**Crystals that contain sodium: basal-plane Drude plasma energy, formation energy and basal-plane product of resistivity and mean free path**

The table lists 13 crystals that contain sodium with their basal-plane Drude plasma energy, formation energy and basal-plane product of resistivity and mean free path. We calculate all values with PBEsol in the unnamed plane-wave code.

```
crystal            basal-plane Drude plasma energy (eV)  formation energy (eV/atom)  basal-plane product of resistivity and mean free path (×10⁻¹⁶ Ω m²)
Na2F (CdI2 type)                                  4.659                       -1.71                                                                19.23
Na2PdH2 (I4/mmm)                                  3.023                       -0.26                                                                35.30
Na2Au (I4/mcm)                                    4.420                       -0.22                                                                23.71
NaAlGe (P4/nmm)                                   2.305                       -0.20                                                                45.83
NaIn2 (P6_3/mmc)                                  4.272                       -0.13                                                                22.68
NaMgGe (P4/nmm)                                   4.691                       -0.12                                                                14.01
NaZnGe (P4/nmm)                                   5.806                       -0.09                                                                12.70
NaAlGa (P4/nmm)                                   5.745                       -0.07                                                                12.82
Na2In (I4/mcm)                                    3.700                       -0.07                                                                29.98
Na2Li (I4/mcm)                                    5.434                        0.05                                                                15.09
Na2Zn (I4/mcm)                                    4.226                        0.07                                                                23.06
NaSiSn (P4/nmm)                                   6.381                        0.07                                                                13.70
NaCuSi (P6_3/mmc)                                 7.667                        0.19                                                                 7.02
```

The basal-plane product of resistivity and mean free path of NaAlGe is 45.83 ×10⁻¹⁶ Ω m². This is the largest value here. The smallest value belongs to NaCuSi, at 7.02 ×10⁻¹⁶ Ω m². As a rule, a higher basal-plane Drude plasma energy comes with a smaller basal-plane product of resistivity and mean free path. The rule is a tendency, not a law. An exception is Na2Au against NaIn2: Na2Au has the higher basal-plane Drude plasma energy of the two (4.420 eV against 4.272 eV), yet its basal-plane product of resistivity and mean free path of 23.71 ×10⁻¹⁶ Ω m² is larger than that of NaIn2 (22.68 ×10⁻¹⁶ Ω m²).